### Table of net spin moment per atom and formation energy for crystals of space group P-42m

Calculated values of net spin moment per atom and formation energy for 8 crystals of space group P-42m follow. Method: PBEsol, program: VASP. The column of mean atomic mass was taken from the formulas, not computed.

| crystal | mean atomic mass (u) | net moment per atom (μB) | formation energy (eV/atom) |
|---|---|---|---|
| MnAgPtPb | 141.3 | 1.0 | 0.132 |
| Ga2FeTe4 | 100.8 | 0.6 | -0.110 |
| Ga2FeSe4 | 73.0 | 0.6 | -0.399 |
| FeCu3Se2S2 | 58.6 | 0.4 | -0.248 |
| ZrHf2MoO8 | 56.0 | 0.2 | -3.128 |
| Co8PN | 51.6 | 0.8 | 0.226 |
| Co8BN | 49.6 | 0.8 | 0.366 |
| Ga2FeS4 | 46.2 | 0.6 | -0.558 |

A larger net spin moment per atom tends to go with a higher formation energy in this set. The trend breaks for Ga2FeS4 and FeCu3Se2S2. Although the net spin moment per atom of Ga2FeS4 is larger, at 0.6 μB against 0.4 μB, its formation energy of -0.558 eV/atom is lower than the -0.248 eV/atom of FeCu3Se2S2. MnAgPtPb has the largest net spin moment per atom in the table, 1.0 μB, and ZrHf2MoO8 the smallest, 0.2 μB.